This table holds calculated values of the maximum zone-centre phonon frequency without LO shift, band gap and density for 16 crystals that contain tellurium. The calculations were done in the unnamed plane-wave code at the r2SCAN level.

```
crystal             max. phonon at Γ, no LO shift (cm⁻¹)  band gap (eV)  density (g/cm³)
SnPb3TeSe3 (Cm)                                   124.55          0.000            7.398
Zn2CdTe2O (Cm)                                    474.99          0.000            6.105
Hg3TeSeS (P3m1)                                   260.23          0.000            7.695
ZnHgTeSe (P3m1)                                   174.20          0.000            6.786
Hg3Te2S (P3m1)                                    236.69          0.000            7.629
ThTe2 (Pnma)                                      151.49          0.413            8.421
Zn2CdHg2Te5 (Imm2)                                177.02          0.493            6.538
ZnAg2GeTe2Se2 (P1)                                247.68          0.544            5.775
MgHgTe2 (P3m1)                                    241.11          0.617            5.748
MnGaInTe4 (I-4)                                   204.87          0.928            5.322
ZnPbTeSe (P3m1)                                   202.49          0.965            6.069
SrMoTeO6 (P312)                                   703.42          1.159            5.078
Pb6TeSe5 (P-6m2)                                  149.47          1.159            6.577
Mg2ZnCdTe4 (P3m1)                                 280.38          1.651            4.653
MgZn2Te3 (Cmc2_1)                                 278.89          2.104            4.920
La4TeSO4 (Cmmm)                                   537.24          2.791            6.091
```

For the density, the two extremes are ThTe2, at 8.421 g/cm³, and Mg2ZnCdTe4, at 4.653 g/cm³. There is a general tendency for the band gap to be smaller in crystals whose density is higher. Compare Pb6TeSe5 with ZnAg2GeTe2Se2. Although the density of Pb6TeSe5 (6.577 g/cm³) is higher than that of ZnAg2GeTe2Se2 (5.775 g/cm³), the band gap of Pb6TeSe5 (1.159 eV) is larger than that of ZnAg2GeTe2Se2 (0.544 eV). We see the same kind of departure when comparing La4TeSO4 with MnGaInTe4. Here La4TeSO4 has the higher density, 6.091 g/cm³ as opposed to 5.322 g/cm³, and yet its band gap (2.791 eV) is larger than that of MnGaInTe4 (0.928 eV). The mean density is 5.107 g/cm³ among the 3 crystals that contain magnesium and 6.576 g/cm³ among the rest. ZnPbTeSe and La4TeSO4 have nearly the same density (6.069 g/cm³ and 6.091 g/cm³), yet their values of band gap differ clearly: 0.965 eV against 2.791 eV.